### Computed density, volume per atom and formation energy for crystals of space group P4/mmm that contain palladium

The following table gives calculated values of density, volume per atom and formation energy for 16 crystals of space group P4/mmm that contain palladium. The calculations were carried out in MACE 0.3.16 at the MACE-MPA-0 level. The mean atomic mass is included for comparison. It follows from the formula and is not an outcome of the calculations.

| crystal | mean atomic mass (u) | density (g/cm³) | volume per atom (Å³) | formation energy (eV/atom) |
|---|---|---|---|---|
| Ba2Ca2MgPd3O8 | 51.6 | 5.25 | 16.321 | -1.8039 |
| Ba2Ca2CdPd3O8 | 57.2 | 5.87 | 16.161 | -1.7099 |
| BaPdO2 | 68.9 | 6.84 | 16.738 | -1.6360 |
| CdPdO2 | 62.7 | 8.24 | 12.635 | -0.6495 |
| CeGa6Pd | 83.1 | 7.15 | 19.301 | -0.4918 |
| PdGeO2 | 52.8 | 7.07 | 12.391 | -0.4807 |
| InPd2Sn | 111.6 | 9.70 | 19.112 | -0.2989 |
| FePd | 81.1 | 9.61 | 14.023 | -0.0526 |
| Fe2CoPd | 69.3 | 8.91 | 12.914 | -0.0088 |
| FeNi5PdRe | 80.2 | 10.93 | 12.192 | 0.0330 |
| Fe9NiPd2 | 64.5 | 8.50 | 12.601 | 0.0500 |
| CoNiPd2 | 82.6 | 10.25 | 13.385 | 0.0606 |
| PdIr | 149.3 | 16.87 | 14.695 | 0.1958 |
| Cu6PdRhN2 | 61.9 | 8.87 | 11.586 | 0.2097 |
| V3Hg8Pd | 155.3 | 12.98 | 19.871 | 0.2796 |
| Co2Pd | 74.8 | 7.65 | 16.237 | 0.7279 |

The formation energy of Co2Pd, 0.7279 eV/atom, is the highest in the set, whereas that of Ba2Ca2MgPd3O8, -1.8039 eV/atom, is the lowest. A general tendency emerges from the data, in that a higher density is usually found in crystals with a higher formation energy. An exception to the trend appears when Co2Pd is compared with InPd2Sn. The formation energy of Co2Pd, 0.7279 eV/atom, is higher than that of InPd2Sn, -0.2989 eV/atom, and still its density is lower, 7.65 g/cm³ against 9.70 g/cm³. The same kind of deviation also occurs for Cu6PdRhN2 relative to FeNi5PdRe, where a higher formation energy (0.2097 eV/atom versus 0.0330 eV/atom) is accompanied by a density that is lower (8.87 g/cm³ versus 10.93 g/cm³). The mean formation energy amounts to -1.7166 eV/atom among the 3 crystals that contain barium and to -0.0327 eV/atom among the remaining ones.